# Table of surface energy, work function and density of states near the Fermi level for films that contain tungsten

For 8 films that contain tungsten, the surface energy, work function and density of states near the Fermi level were calculated with PBE using Quantum ESPRESSO 7.5. The results are collected in the following table.

| crystal | crystal structure | film | surface energy (J/m²) | work function (eV) | DOS within 0.2 eV of the Fermi level (states/eV per atom) |
|---|---|---|---|---|---|
| TaWMo2(110) | Heusler | 4.5 Å | 2.84 | 4.4 | 0.978 |
| Ta2WMo2(010) | Cm | 9.1 Å | 2.81 | 4.6 | 0.871 |
| Nb2WMo2(101) | I4/mmm | 12.6 Å | 3.09 | 3.5 | 0.805 |
| HfWC(11-20) | P3m1 | 4.7 Å | 2.84 | 3.5 | 0.578 |
| HfWN2(11-20) | P-6m2 | 7.4 Å | 2.32 | 4.2 | 0.562 |
| NbWO4(010) | Cmmm | 3.6 Å | 1.22 | 5.1 | 0.551 |
| VWSi4(110) | C2/m | 11.9 Å | 2.22 | 4.9 | 0.519 |
| WSiGe(010) | Cmcm | 16.1 Å | 1.83 | 4.3 | 0.482 |

Although the surface energy of Ta2WMo2(010) (2.81 J/m²) is close to that of HfWC(11-20) (2.84 J/m²), the two differ clearly in work function, with 4.6 eV against 3.5 eV. The surface energy and the work function show a broad tendency to run in opposite directions. Crystals with a higher surface energy mostly have a smaller work function. A counterexample is provided by TaWMo2(110) and HfWN2(11-20). The former has the higher surface energy, 2.84 J/m² as opposed to 2.32 J/m², but the larger work function, 4.4 eV as opposed to 4.2 eV.